Volume per atom, density, bulk modulus and formation energy of crystals that contain arsenic

The table gives the volume per atom, density, bulk modulus and formation energy calculated for 7 crystals that contain arsenic. The calculations were performed with UPET 0.3.1 at the PET-OMAD-S level.

```
crystal,volume per atom (Å³),density (g/cm³),bulk modulus (GPa),formation energy (eV/atom)
Ta4AsP3 (C2),15.9,11.7,197.37,-0.9120
GaIn3Sb3As (Amm2),31.5,5.6,43.67,-0.0767
Ga8Sb3As5 (Cm),24.8,5.4,56.14,-0.2179
Al3InBAs5 (R3m),22.1,4.4,70.06,-0.1381
Al3GaSb2AsP (Pm),25.0,4.2,60.77,-0.2599
Al4Sb3As (I-42m),27.4,4.1,54.50,-0.1860
Al2AsP (P4/mmm),17.0,3.9,93.21,-0.2800
```

In most cases, the formation energy is lower where the bulk modulus is higher. This tendency does not hold for Al3InBAs5 and Ga8Sb3As5. Although Al3InBAs5 has the higher bulk modulus of the two (70.06 GPa against 56.14 GPa), its formation energy, −0.1381 eV/atom, is higher than that of Ga8Sb3As5, −0.2179 eV/atom. The lowest formation energy is obtained for Ta4AsP3, with −0.9120 eV/atom, and the highest for GaIn3Sb3As, with −0.0767 eV/atom. A mean formation energy of −0.4840 eV/atom is obtained for the 3 crystals that contain phosphorus, and one of −0.1547 eV/atom for the remaining crystals.